Calculated with PBEsol in VASP, the mean nearest-neighbour distance, density and band gap of 14 crystals of space group R-3 are collected in the table below.

```
crystal,mean nearest-neighbour distance (Å),density (g/cm³),band gap (eV)
YAl3O6,1.899,4.034,4.99
La4ZrSi2O12,1.958,6.716,3.85
BaTiO3,2.046,5.509,3.54
Ga2O3,1.918,6.104,2.67
Bi2TeO6,2.042,7.644,2.66
Li16Ta2As8O,2.394,3.923,1.65
CuAsC2O6,1.475,4.212,0.90
BaSbO3,2.191,6.770,0.58
Al10CuW,2.736,4.670,0.00
MnFeC2O6,1.464,3.959,0.00
Li2NbBiS6,2.449,4.114,0.00
CaLu2FeO6,1.985,7.531,0.00
Li2NbSbSe6,2.568,5.339,0.00
AlNiO3,1.876,5.061,0.00
```

With almost equal mean nearest-neighbour distances of 1.899 Å and 1.876 Å, the crystals YAl3O6 and AlNiO3 still differ in band gap, at 4.99 eV and 0.00 eV. The band gap does not follow the mean nearest-neighbour distance in any clear way here. For the rest of the table the mean band gap is 0.00 eV, compared with 1.89 eV for the 11 crystals that contain oxygen.

Calculations with PBEsol usually underestimate band gaps relative to measurement.